All 15 crystals that contain phosphorus in the table were run through UPET 0.3.1 with PET-OMat-S to obtain their elastic constant C13, elastic constant C33, minimum optical phonon frequency and formation energy.

<table>
<tr><th>crystal</th><th>structure</th><th>C13 (GPa)</th><th>C33 (GPa)</th><th>min. optical phonon at Γ (cm⁻¹)</th><th>formation energy (eV/atom)</th></tr>
<tr><td>VCrP2</td><td>P-3m1</td><td>146.9</td><td>405</td><td>237.81</td><td>-0.6769</td></tr>
<tr><td>MoP</td><td>WC type</td><td>146.4</td><td>520</td><td>370.75</td><td>-0.6758</td></tr>
<tr><td>V2PSe</td><td>P-6m2</td><td>113.9</td><td>265</td><td>212.37</td><td>-0.6480</td></tr>
<tr><td>Ti4Ni3P8</td><td>P-4m2</td><td>99.2</td><td>213</td><td>71.34</td><td>-0.8057</td></tr>
<tr><td>MnCrP</td><td>P4/nmm</td><td>69.7</td><td>280</td><td>192.32</td><td>-0.4611</td></tr>
<tr><td>Al4GaP5</td><td>I-4</td><td>58.4</td><td>125</td><td>134.85</td><td>-0.5861</td></tr>
<tr><td>Si3P4</td><td>P6_3/m</td><td>49.4</td><td>129</td><td>-113.50</td><td>0.0666</td></tr>
<tr><td>Si3P4</td><td>P31c</td><td>32.3</td><td>123</td><td>81.31</td><td>-0.0245</td></tr>
<tr><td>Ga2In3As3P2</td><td>R3m</td><td>29.3</td><td>112</td><td>33.92</td><td>-0.2433</td></tr>
<tr><td>In4SbP3</td><td>P3m1</td><td>28.6</td><td>99</td><td>31.76</td><td>-0.1570</td></tr>
<tr><td>Cu3PS3</td><td>R3c</td><td>27.5</td><td>51</td><td>22.38</td><td>-0.1432</td></tr>
<tr><td>LiCo4Bi2P</td><td>P4/mmm</td><td>25.7</td><td>104</td><td>-85.15</td><td>-0.0624</td></tr>
<tr><td>AlIn6Sb4P3</td><td>R3m</td><td>24.6</td><td>88</td><td>20.95</td><td>-0.1208</td></tr>
<tr><td>Ga5Sb4P</td><td>R3m</td><td>22.4</td><td>101</td><td>33.57</td><td>-0.1507</td></tr>
<tr><td>Li3Cu3AsP</td><td>P3m1</td><td>18.3</td><td>127</td><td>19.56</td><td>-0.3633</td></tr>
</table>

On the whole, elastic constant C33 and elastic constant C13 rise together. Where the elastic constant C33 is higher, the elastic constant C13 is mostly higher too. Not every pair follows the tendency. The elastic constant C33 of Li3Cu3AsP is higher than that of In4SbP3 (127 GPa versus 99 GPa), while its elastic constant C13 of 18.3 GPa is lower than the 28.6 GPa of In4SbP3.

Where the table lists a negative phonon frequency, read it as imaginary. Such a mode means that this form of the structure is not stable. Whether every crystal listed here can actually be made is not settled by calculations like these, and some are known only on paper.